Listed are 6 crystals that contain tin together with their volume per atom, formation energy, maximum zone-centre phonon frequency without LO shift and minimum optical phonon frequency. The numbers come from calculations with PBE, run in SIESTA 5.4.2.

| crystal | volume per atom (Å³) | formation energy (eV/atom) | max. phonon at Γ, no LO shift (cm⁻¹) | min. optical phonon at Γ (cm⁻¹) |
|---|---|---|---|---|
| NaSn2 (Fd-3m) | 30.94 | 0.032 | 195.9 | −36.6 |
| CuPdSnBi (Pmm2) | 21.77 | −0.102 | 211.7 | 35.4 |
| Al3Sn (Pm-3n) | 20.35 | 0.239 | 327.1 | −53.0 |
| Si2SnS6 (C2) | 24.25 | −0.538 | 522.5 | 20.8 |
| Sn3N4 (I-43d) | 15.35 | 0.276 | 649.3 | 68.4 |
| Ca2TiSnO6 (I4/m) | 12.31 | −2.774 | 771.1 | −139.2 |

There is a general tendency for a larger volume per atom to go with a lower maximum zone-centre phonon frequency without LO shift. Do not expect it to hold for every pair. The trend does not hold for Si2SnS6 compared with CuPdSnBi. Although Si2SnS6 has the larger volume per atom, 24.25 Å³ against 21.77 Å³, its maximum zone-centre phonon frequency without LO shift of 522.5 cm⁻¹ is higher than the 211.7 cm⁻¹ of CuPdSnBi. Of all entries, NaSn2 has the largest volume per atom (30.94 Å³) and Ca2TiSnO6 has the smallest volume per atom (12.31 Å³).

A word on the phonon frequencies listed here: any negative number marks an imaginary frequency, which tells us the structure is unstable in this form.